# Calculated maximum atomic spin moment and gap between filled and empty levels of point defects in crystals that contain nitrogen

Below are the maximum atomic spin moment and gap between filled and empty levels of 8 point defects in crystals that contain nitrogen. All values come from calculations with LDA in CP2K. Before these calculations, all structures were relaxed with HSE06.

```
crystal  crystal structure                                     defect  max. spin moment of an atom (μB)  gap between filled and empty levels (eV)
ZnN6                    C2  N vacancy (site 6 of 8), cell of 41 atoms                             0.415                                      0.66
ZnAlNO              Pca2_1                  C-doped, cell of 32 atoms                             0.564                                      0.21
ZnCN2                I-42d                 Ga-doped, cell of 48 atoms                             0.573                                      0.30
CN                    Pnnm                 Se-doped, cell of 64 atoms                             0.608                                      0.67
MgSiN2              Pna2_1                                   6.25% Sb                             0.719                                      0.42
GaN            zinc blende                 Ni-doped, cell of 32 atoms                             1.618                                      0.59
AlN               wurtzite                 Mn-doped, cell of 72 atoms                             3.662                                      0.06
Mg2PN3              Cmc2_1                 Mn-doped, cell of 48 atoms                             4.622                                      1.91
```

Between the maximum atomic spin moment and the gap between filled and empty levels, no clear relation can be seen in these results. Of all entries, Mn-doped Mg2PN3 shows the largest gap between filled and empty levels and Mn-doped AlN the smallest, with 1.91 eV and 0.06 eV respectively.